**Crystals that contain gallium and their elastic constant C13, formation energy, elastic constant C44 and volume per atom**

Calculations with PET-MAD-S 1.6+D3(BJ) in UPET 0.3.1 gave the elastic constant C13, formation energy, elastic constant C44 and volume per atom of 16 crystals that contain gallium. The table shows the results.

```
crystal      structure  C13 (GPa)  formation energy (eV/atom)  C44 (GPa)  volume per atom (Å³)
GaInTe2            R3m         11                     -0.4314         10                 32.73
AlGa2Sb3          P3m1         27                     -0.2161         24                 28.63
GaIn3Se3S         P3m1         13                     -0.6810         10                 27.28
Ga2InSbAs2        P3m1         32                     -0.2716         27                 26.21
GaInAs2          P-4m2         47                     -0.3834         43                 25.16
GaInS2          P6_3mc         13                     -0.7675         11                 23.80
Al2Ga2InAs5        R3m         33                     -0.4721         32                 23.58
Al4GaInAs6        P3m1         32                     -0.5095         30                 23.44
Ga2SeS           P-6m2         10                     -0.7572         10                 22.81
Al2GaIn2P5         R3m         40                     -0.5032         35                 22.17
AlGaAg2S4          I-4         57                     -0.8248         25                 21.02
Ga5AsP4            R3m         36                     -0.4977         43                 20.39
AlGa4P5            I-4         60                     -0.5580         65                 20.00
GaBN2            P-6m2          3                      0.0102          3                 12.77
AlGa3TlN5          R3m         86                     -0.5175         71                 12.14
GaBN2            P-4m2        189                     -0.7240        205                  8.29
```

The elastic constant C13 tends to follow the elastic constant C44. When the elastic constant C44 is higher, the elastic constant C13 is mostly higher. Al2Ga2InAs5 and AlGaAg2S4 break the pattern. The elastic constant C44 is 32 GPa for Al2Ga2InAs5 and 25 GPa for AlGaAg2S4. The elastic constant C13 is 33 GPa for Al2Ga2InAs5 and 57 GPa for AlGaAg2S4, so that of Al2Ga2InAs5 is lower.